# Crystals that contain oxygen: minimum direct gaps

Values of minimum direct gaps for 10 crystals that contain oxygen. They were calculated in VASP 6.6.1 with RPBE. Before these calculations, all structures had been relaxed with PBE. The mean atomic mass is not a calculated result. It follows from the formula. The calculations say nothing about whether all these crystals can be made. Several are hypothetical.

```
crystal	structure	mean atomic mass (u)	minimum direct gap (eV)
TiWO5	I4mm	44.5	0.8
SnO2	P4_2/nmc	50.2	0.9
NaLaTi2O6	I-42m	35.4	2.1
TaAgO3	C2/c	67.4	2.3
Ba2TaBiO6	R-3	76.1	2.7
Ca2TiSnO6	Amm2	34.3	3.4
Lu4NbAlO10	Cc	61.2	3.6
LaAlO3	cubic perovskite	42.8	3.7
LaYNb2O8	I-4	45.1	4.1
HfSiO4	F-43m	45.1	4.7
```

The mean atomic mass does not follow the minimum direct gap in any clear way in these data. The minimum direct gap of HfSiO4 is 4.7 eV, the largest here. The minimum direct gap of TiWO5 is 0.8 eV, the smallest here.